Crystals that contain zirconium: density of states near the Fermi level, density and volume per atom

The density of states near the Fermi level, density and volume per atom of 7 crystals that contain zirconium in this table come from SCAN calculations in VASP.

\begin{tabular}{lrrrr}
\hline
crystal & structure & DOS within 0.2 eV of the Fermi level (states/eV per atom) & density (g/cm³) & volume per atom (Å³) \\
\hline
ZrPtGe2 & Pmn2\_1 & 0.389 & 10.218 & 17.53 \\
Zr3Au & Pm-3n & 0.912 & 9.505 & 20.56 \\
ZrWSi & P3m1 & 0.494 & 9.359 & 17.93 \\
ZrGe & rock salt & 0.226 & 6.795 & 20.02 \\
Zr2CS & P6\_3/mmc & 0.194 & 6.087 & 15.45 \\
Zr5Al2C3 & R-3m & 0.258 & 5.498 & 16.49 \\
ZrTiSi4 & F222 & 0.329 & 4.546 & 15.31 \\
\hline
\end{tabular}

The density and the volume per atom tend to rise together: a higher density mostly comes with a larger volume per atom. The trend fails for ZrPtGe2 against ZrGe. Density: 10.218 g/cm³ and 6.795 g/cm³. Volume per atom: 17.53 Å³ and 20.02 Å³. So ZrPtGe2 has the higher density, yet its volume per atom is smaller. Mean atomic mass divided by volume per atom gives the density. In units of u and Å³, a factor of 1.6605 yields g/cm³. Zr3Au has the largest volume per atom in the table, 20.56 Å³, and ZrTiSi4 the smallest, 15.31 Å³.